Lattice parameter b, lattice parameter a and density of crystals of space group Cmmm that contain aluminium, calculated values

For this sheet I ran RPBE calculations in SIESTA 5.4.2 on 6 crystals of space group Cmmm that contain aluminium. The table gives the resulting lattice parameter b, lattice parameter a and density. The mean atomic mass is not a result of my calculations. It follows directly from the formula.

```
crystal    b (Å)  mean atomic mass (u)   a (Å)  density (g/cm³)
Sc3AlN4   8.9387                  27.2  6.2656              4.1
TiAl2    12.2120                  33.9  3.9516              3.5
TiTaAl6   8.6277                  48.8  5.4594              5.0
Al2Mo    12.1608                  50.0  4.1195              5.4
TaAl2    12.4035                  78.3  3.9474              7.9
Al2W     11.9448                  79.3  4.1246              8.5
```

The lattice parameter a ranges from 3.9474 Å for TaAl2 up to 6.2656 Å for Sc3AlN4. Crystals with a larger lattice parameter a mostly have a smaller lattice parameter b. Not every pair follows this. For Sc3AlN4 the lattice parameter a is 6.2656 Å and for TiTaAl6 it is 5.4594 Å, so Sc3AlN4 has the larger lattice parameter a, yet the lattice parameter b of Sc3AlN4, 8.9387 Å, is larger than that of TiTaAl6, 8.6277 Å.

Because RPBE usually gives slightly larger volumes than measured, the densities it gives are usually slightly too low.